# Films that contain nitrogen compared by mean nearest-neighbour distance and surface energy

For 11 films that contain nitrogen we have calculated the mean nearest-neighbour distance and surface energy with SevenNet-0+D3(BJ), using SevenNet 0.13.0, and the results are collected in the following table.

\begin{tabular}{lrrrr}
\hline
crystal & crystal structure & film & mean nearest-neighbour distance (Å) & surface energy (J/m²) \\
\hline
Ba3ZnN2O(110) & P4/mmm & 11.5 Å & 2.27 & 0.43 \\
Sc3InN4(100) & I4/mmm & 6.8 Å & 2.23 & 1.55 \\
SrSnN2(100) & P4/nmm & 8.0 Å & 2.18 & 0.98 \\
Sc2GaN3(010) & Immm & 6.7 Å & 2.17 & 1.53 \\
Sc4InN5(010) & Immm & 4.6 Å & 2.14 & 1.44 \\
Sc3Al2N5(100) & C2/m & 13.2 Å & 2.04 & 3.03 \\
ScAlInN3(11-20) & P3m1 & 9.4 Å & 2.03 & 2.01 \\
MgSnN2(11-20) & P3m1 & 8.6 Å & 2.03 & 1.47 \\
NbNO(010) & P2\_1/c & 10.0 Å & 1.98 & 2.56 \\
ZnSiN2(11-20) & R-3m & 8.5 Å & 1.85 & 2.17 \\
Si3N4(0001) & P6\_3/m & 7.3 Å & 1.67 & 3.04 \\
\hline
\end{tabular}

In the table, Si3N4(0001) has the highest surface energy and Ba3ZnN2O(110) the lowest, with values of 3.04 J/m² and 0.43 J/m² respectively. In most cases, a crystal with a larger mean nearest-neighbour distance has a lower surface energy, though this should be read as a tendency rather than a strict rule.

Sc3InN4(100) is one case that doesn't fit. Its mean nearest-neighbour distance of 2.23 Å is larger than the 2.14 Å of Sc4InN5(010). Its surface energy of 1.55 J/m² is higher than the 1.44 J/m² of Sc4InN5(010). A similar mean nearest-neighbour distance does not guarantee a similar surface energy. For Sc3Al2N5(100) and MgSnN2(11-20) the mean nearest-neighbour distance is 2.04 Å and 2.03 Å, but the surface energy is 3.03 J/m² and 1.47 J/m².